# Computed band gaps, crystals that contain yttrium

For 8 crystals that contain yttrium, the table gives the band gaps as calculated with PBE in GPAW 26.7.0. The mean atomic mass is not a calculated result. It follows from the formula.

```
crystal        structure  mean atomic mass (u)  band gap (eV)
YSb            rock salt                   105            0.0
Y4Pd4SiBi           P4/m                   102            0.0
YFe2         cubic Laves                    67            0.0
Y2ScAlN4             R3m                    38            0.3
Y4Sc2GaInN8           Pm                    46            0.7
RbCaYTe3            Cmcm                   100            1.4
YAl3N4              C2/m                    28            1.8
YScAl2N4            P3m1                    30            2.1
```

As a rule, where the mean atomic mass is higher, the band gap is smaller. The tendency does not hold for RbCaYTe3 and Y2ScAlN4. With 100 u against 38 u, RbCaYTe3 has the higher mean atomic mass, yet its band gap (1.4 eV) is larger than that of Y2ScAlN4 (0.3 eV).

A nearly equal mean atomic mass (102 u for Y4Pd4SiBi, 100 u for RbCaYTe3) does not bring a similar band gap here, since the values are 0.0 eV and 1.4 eV. The 3 crystals that contain aluminium have a mean band gap of 1.4 eV, the others one of 0.4 eV.

PBE usually gives band gaps that are smaller than the measured values.